For 8 films with (110) faces, the density of states near the Fermi level, surface energy and work function below were computed with PBEsol using GPAW 26.7.0.

| crystal | crystal structure | film | DOS within 0.2 eV of the Fermi level (states/eV per atom) | surface energy (J/m²) | work function (eV) |
|---|---|---|---|---|---|
| CdSnS2(110) | P4/mmm | 11.1 Å | 0.16 | 0.27 | 4.2 |
| Al5NiAg2(110) | Pmm2 | 7.0 Å | 0.30 | 0.77 | 4.4 |
| Ge3Sn4(110) | C2/m | 8.0 Å | 0.43 | 0.49 | 4.2 |
| LiMg(110) | CsCl type | 19.4 Å | 0.49 | 0.74 | 3.7 |
| Hf2ZnRe(110) | Heusler | 6.9 Å | 0.70 | 2.10 | 4.4 |
| MnNi2Sb(110) | Heusler | 6.3 Å | 0.71 | 1.27 | 4.6 |
| ZrGaCo2(110) | Heusler | 8.5 Å | 0.73 | 1.98 | 4.1 |
| Ti2AuPt(110) | P4/mmm | 4.0 Å | 1.72 | 1.97 | 4.2 |

The largest work function belongs to MnNi2Sb(110) (4.6 eV), the smallest to LiMg(110) (3.7 eV). In this table, surface energy and work function show no clear relation.